Results: surface energy and mean nearest-neighbour distance of films with (100) faces

The table below lists the surface energy and mean nearest-neighbour distance of 9 films with (100) faces, all calculated with MACE-MPA-0 in MACE 0.3.16.

```
crystal	crystal structure	film	surface energy (J/m²)	mean nearest-neighbour distance (Å)
Sr2Pb3(100)	P4/mbm	12.6 Å	0.5	3.27
YTiGe(100)	P4/nmm	8.0 Å	1.4	2.75
TaWGe4(100)	Cmmm	7.1 Å	1.3	2.70
Al6Co2RhRu3(100)	P2/m	12.4 Å	2.4	2.52
Ga2AgAsSe2(100)	I-4m2	10.0 Å	0.4	2.48
LaCoAgGe2(100)	I-4m2	4.2 Å	0.9	2.48
PdIrGe(100)	P4/nmm	5.8 Å	1.5	2.46
ZrO2(100)	P4_2/nmc	3.6 Å	0.8	2.02
MgZnCdO3(100)	Imm2	8.3 Å	1.0	2.00
```

- The surface energy is highest for Al6Co2RhRu3(100) and lowest for Ga2AgAsSe2(100), at 2.4 J/m² and 0.4 J/m² respectively.
- Knowing the mean nearest-neighbour distance of a crystal in this table tells one little about its surface energy.
- Al6Co2RhRu3(100) and LaCoAgGe2(100) have almost the same mean nearest-neighbour distance (2.52 Å and 2.48 Å), but their surface energy differs clearly: 2.4 J/m² against 0.9 J/m².